## Calculated net spin moments per atom of crystals that contain cobalt

The table lists the net spin moments per atom of 9 crystals that contain cobalt, as calculated with LDA in SIESTA 5.4.2. Before the present calculations, all structures had been relaxed using PBE. The column of mean atomic mass is taken from the formulae and does not depend on the calculations.

\begin{tabular}{lrr}
\hline
crystal & mean atomic mass (u) & net moment per atom (μB) \\
\hline
MnCoNiPt (Pmmm) & 92 & 1.19 \\
Co6Ni5Rh (P3m1) & 62 & 1.14 \\
Fe2Co5NiPt8 (I-42m) & 127 & 1.08 \\
CoCuS2 (P-6m2) & 47 & 0.40 \\
Fe2CoNiB4 (Pm) & 34 & 0.16 \\
VCo2MoSi2 (P-4m2) & 53 & 0.11 \\
CoNiB (Ima2) & 43 & 0.07 \\
Li4Co3RuO8 (R-3m) & 27 & 0.04 \\
Co2CuO4 (spinel) & 35 & 0.00 \\
\hline
\end{tabular}

The largest net spin moment per atom in the table is found for MnCoNiPt (1.19 μB), the smallest for Co2CuO4 (0.00 μB). As a rule, crystals whose net spin moment per atom is larger also have a higher mean atomic mass. The tendency is not followed by Fe2CoNiB4 and CoNiB. Although the net spin moment per atom of Fe2CoNiB4 is larger (0.16 μB against 0.07 μB), its mean atomic mass is lower than that of CoNiB (34 u against 43 u). For the 5 crystals that contain nickel, the mean net spin moment per atom amounts to 0.73 μB. For all others it is 0.14 μB.